## Exercise: mean nearest-neighbour distance, Fermi velocity and formation energy for crystals that contain arsenic

We look at 10 crystals that contain arsenic. The table gives their mean nearest-neighbour distance, Fermi velocity and formation energy. The values were calculated in the unnamed plane-wave code with r2SCAN. Note the mean atomic mass column. It is taken from the formula, not from the calculations.

| crystal | mean atomic mass (u) | mean nearest-neighbour distance (Å) | mean Fermi velocity (×10⁵ m/s) | formation energy (eV/atom) |
|---|---|---|---|---|
| CdAs (NiAs type) | 94 | 2.8388 | 7.68 | 0.120 |
| Ru2AsSe (Pmm2) | 89 | 2.4768 | 3.40 | 0.077 |
| Ru2AsTe (Pmm2) | 101 | 2.5211 | 3.99 | 0.080 |
| PdGeAs (half-Heusler) | 85 | 2.6268 | 7.35 | −0.118 |
| NiGeAs (half-Heusler) | 69 | 2.4963 | 6.52 | −0.066 |
| GaAs (NiAs type) | 72 | 2.6740 | 8.24 | −0.004 |
| In2AsP (R-3m) | 84 | 2.7754 | 6.83 | −0.127 |
| CuGeAs (half-Heusler) | 70 | 2.5794 | 5.14 | 0.176 |
| Ru2AsS (Pmm2) | 77 | 2.4021 | 3.70 | −0.027 |
| CdAs (rock salt) | 94 | 2.8035 | 8.99 | 0.060 |

As a rule, the Fermi velocity is higher in the crystals whose mean nearest-neighbour distance is larger. The rule is not strict. Not every pair follows the trend. Take CdAs (NiAs type) and GaAs, with a mean nearest-neighbour distance of 2.8388 Å and 2.6740 Å. The Fermi velocity values are 7.68 ×10⁵ m/s and 8.24 ×10⁵ m/s. So the Fermi velocity of CdAs (NiAs type) is lower, against the trend. The Fermi velocity ranges from 3.40 ×10⁵ m/s for Ru2AsSe to 8.99 ×10⁵ m/s for CdAs (rock salt).